Lattice parameter a, lattice parameter b and density of crystals of space group Pna2_1 that contain nitrogen

For 6 crystals of space group Pna2_1 that contain nitrogen, the table gives the lattice parameter a, lattice parameter b and density as calculated with MACE-MPA-0+D3(BJ) using MACE 0.3.16. Mean atomic masses come from the chemical formulas, not from the calculations.

| crystal | a (Å) | mean atomic mass (u) | b (Å) | density (g/cm³) |
|---|---|---|---|---|
| MgSiN2 | 5.2838 | 20.1 | 6.44 | 3.154 |
| ScAlN2 | 5.7678 | 25.0 | 6.75 | 3.463 |
| ZnSiN2 | 5.2421 | 30.4 | 6.30 | 4.852 |
| MgGeN2 | 5.5564 | 31.2 | 6.60 | 4.348 |
| ZnGeN2 | 5.4881 | 41.5 | 6.47 | 5.943 |
| Zn2NCl | 6.1890 | 45.1 | 7.29 | 4.446 |

At 6.1890 Å, the lattice parameter a of Zn2NCl is the largest in the table. That of ZnSiN2, at 5.2421 Å, is the smallest. Sorted by lattice parameter b, the crystals fall in exactly the same order as sorted by lattice parameter a.